Computed band gaps of selected crystals that contain tin

Below are the band gaps of 9 crystals that contain tin. They were calculated, not measured. The method was LDA, and the program was GPAW 26.7.0. Each crystal structure was first relaxed with PBEsol. The present values were calculated afterwards. The column of mean atomic mass was not calculated. It is derived from each formula.

| crystal | mean atomic mass (u) | band gap (eV) |
|---|---|---|
| Si3SnO8 (P3m1) | 28 | 3.170 |
| SnSiO4 (I-4m2) | 35 | 1.954 |
| Sn2CO6 (C222) | 38 | 1.626 |
| Ge5SnN8 (Pm) | 42 | 1.594 |
| GeSnO4 (P2_1/c) | 43 | 0.760 |
| Si3Sn (R3) | 51 | 0.297 |
| BaFe2SnO6 (R3) | 46 | 0.256 |
| CoCuSn2 (P-3m1) | 90 | 0.000 |
| AgAu2Sn (Cmcm) | 155 | 0.000 |

The 3 crystals that contain silicon have a mean band gap of 1.807 eV. The others have a mean of 0.706 eV. The table shows a tendency. A larger band gap usually comes with a lower mean atomic mass. Si3Sn does not fit this pattern when set beside BaFe2SnO6. Its band gap is larger, 0.297 eV against 0.256 eV. Its mean atomic mass is higher, 51 u against 46 u.